Density of states near the Fermi level and work function of sheets that contain sulfur

The table below lists the density of states near the Fermi level and work function of 12 sheets that contain sulfur, all calculated with LDA in GPAW with local orbitals. The crystal structures used here had been relaxed beforehand with r2SCAN+D3(BJ).

```
crystal                  form  DOS within 0.2 eV of the Fermi level (states/eV per atom)  work function (eV)
ReWS4                2 layers                                                      0.499                 4.5
ReMoS4               2 layers                                                      0.507                 4.7
HfTeS            single layer                                                      0.143                 5.1
TaS2       parallel, S over S                                                      0.543                 5.3
NbS2                 2 layers                                                      0.638                 5.6
HfTiSe2S2        single layer                                                      0.141                 5.8
VS2                  4 layers                                                      0.747                 5.8
TaMoSe2S2            2 layers                                                      0.554                 5.8
TaSnS4               2 layers                                                      0.421                 5.8
TaNbPdS6             2 layers                                                      0.157                 5.9
TiSnSe3S             2 layers                                                      0.248                 6.0
VWS4             single layer                                                      0.484                 6.1
```

Of all the crystals in the table, VWS4 has the largest work function, 6.1 eV, and ReWS4 the smallest, 4.5 eV. For these crystals, the density of states near the Fermi level does not rise or fall in any regular way with the work function.